Table of band gap and elastic constant C11, calculated with PBEsol in the unnamed plane-wave code, covering 10 crystals that contain tellurium.

```json
[
  {"crystal": "Cd5TeSe2S2 (I-4m2)", "band gap (eV)": 0.4, "C11 (GPa)": 81},
  {"crystal": "Zn3TeSeS (P3m1)", "band gap (eV)": 0.3, "C11 (GPa)": 101},
  {"crystal": "Pb8Te4SeS3 (R-3m)", "band gap (eV)": 0.4, "C11 (GPa)": 88},
  {"crystal": "Zn3TeS2 (P3m1)", "band gap (eV)": 0.2, "C11 (GPa)": 111},
  {"crystal": "BaCuTe2 (P4/nmm)", "band gap (eV)": 0.0, "C11 (GPa)": 64},
  {"crystal": "CuTe (zinc blende)", "band gap (eV)": 0.0, "C11 (GPa)": 71},
  {"crystal": "Hg6Te3Se2S (P3m1)", "band gap (eV)": 0.0, "C11 (GPa)": 64},
  {"crystal": "InAuTe2 (I-42d)", "band gap (eV)": 0.0, "C11 (GPa)": 63},
  {"crystal": "Mg8TeSe4S3 (R-3m)", "band gap (eV)": 1.4, "C11 (GPa)": 126},
  {"crystal": "GaInAg2Te4 (I-4)", "band gap (eV)": 0.2, "C11 (GPa)": 61}
]
```

Of all entries, Mg8TeSe4S3 shows the highest elastic constant C11 (126 GPa) and GaInAg2Te4 the lowest (61 GPa). In crystals whose band gap is larger, the elastic constant C11 is mostly higher. Against the trend, Cd5TeSe2S2 has an elastic constant C11 of 81 GPa, lower than the 111 GPa of Zn3TeS2, even though its band gap of 0.4 eV is larger than the 0.2 eV of Zn3TeS2. Expect the PBEsol band gaps to be on the small side compared with measured ones.